Table of Poisson's ratio and bulk modulus, crystals that contain nickel

The table below lists Poisson's ratio and bulk modulus for 6 crystals that contain nickel, calculated with PET-OMat-S in UPET 0.3.1.

| crystal | structure | Poisson's ratio | bulk modulus (GPa) |
|---|---|---|---|
| Co2NiPdSi4 | P1 | 0.35 | 191 |
| FeCoNi2 | P4/mmm | 0.29 | 188 |
| Ni2Pt6Si3Ge | Pm | 0.41 | 173 |
| Ni3Ru2Si10 | Immm | 0.38 | 155 |
| Al4CoNi | R-3m | 0.33 | 111 |
| TiNiGePb | Pmn2_1 | 0.31 | 65 |

Poisson's ratio ranges from 0.29 for FeCoNi2 to 0.41 for Ni2Pt6Si3Ge. Sorted by Poisson's ratio, the bulk modulus values are scattered without a clear pattern. 3 of the crystals contain silicon. Their mean Poisson's ratio is 0.38, compared with 0.31 for the rest.